**Density and mean nearest-neighbour distance of crystals of space group Cmcm that contain oxygen, a worked exercise**

We begin with a table of 14 crystals of space group Cmcm that contain oxygen, giving the density and mean nearest-neighbour distance of each as calculated with MACE-MPA-0 in the program MACE 0.3.16. It should be borne in mind that such calculations cannot tell us whether every one of these crystals can be made. Some exist only on paper.

```
crystal	density (g/cm³)	mean nearest-neighbour distance (Å)
LaTi2NbO7	5.208	1.9759
Y3TaO7	6.233	2.1090
SrBiBrO2	6.122	2.5291
SrPdS2O	4.650	2.2029
SrHfO3	7.491	2.1958
Na2SeO4	3.045	1.8691
CaPdS2O	4.244	2.1509
La2PbO4	7.139	2.4029
Hf3N2O3	8.962	2.0939
Li4GeO4	2.998	1.8764
MgZrO3	4.371	2.0872
Li4SnO4	3.525	1.9770
Al4O5	3.514	1.8953
MgAl2O4	3.825	1.9205
```

Crystals with a higher density tend, on the whole, to have a larger mean nearest-neighbour distance as well. This does not hold for every pair. Although the density of Hf3N2O3 (8.962 g/cm³) is higher than that of SrBiBrO2 (6.122 g/cm³), the mean nearest-neighbour distance of Hf3N2O3 is smaller: 2.0939 Å against 2.5291 Å. Comparing LaTi2NbO7 with CaPdS2O gives another exception. Although LaTi2NbO7 has the higher density, at 5.208 g/cm³ against 4.244 g/cm³, its mean nearest-neighbour distance of 1.9759 Å is smaller than the 2.1509 Å found for CaPdS2O. No crystal in the table exceeds the mean nearest-neighbour distance of SrBiBrO2, which is 2.5291 Å, and none falls below that of Na2SeO4, which is 1.8691 Å.